Here we look at 12 films with (010) faces. For each one, the ionisation energy and band gap were computed with PBEsol, using CP2K, and the results are collected in the table. The geometry of each crystal comes from an earlier relaxation with PBE, a separate method.

```
crystal         crystal structure    film  ionisation energy (eV)  band gap (eV)
Sc4AlInN6(010)               Cmmm  20.2 Å                   3.886            0.4
ZrTiN2O(010)                   Cc   5.4 Å                   5.865            1.8
Si4GeC3(010)                   Cm   6.4 Å                   5.013            0.6
Ta2O5(010)                   Cmmm  19.7 Å                   5.665            0.9
MgWO4(010)                   P2/c  11.5 Å                   7.167            3.5
MgSn2O3(010)               P2_1/m   6.0 Å                   4.567            1.5
HfTiO4(010)                    Pc   5.0 Å                   7.904            3.3
SiGeO4(010)                    Cc   4.4 Å                   8.328            4.0
Zr3HfO8(010)                 Immm   6.9 Å                   7.408            3.8
SiO2(010)                      Cc   4.4 Å                   8.509            6.0
Cd5Te4Se(010)                 R3m   4.6 Å                   5.519            2.0
HfPbS3(010)                  Pnma   3.8 Å                   6.559            2.2
```

Of all the crystals listed, SiO2(010) has the highest ionisation energy and Sc4AlInN6(010) the lowest ionisation energy, with 8.509 eV and 3.886 eV. A crystal with a larger band gap will, more often than not, also have a higher ionisation energy. MgWO4(010) and HfTiO4(010) run against this tendency. MgWO4(010) has the larger band gap of the two (3.5 eV and 3.3 eV), while its ionisation energy is lower (7.167 eV and 7.904 eV). The 8 crystals that contain oxygen have a mean ionisation energy of 6.927 eV. For the others the mean is 5.244 eV.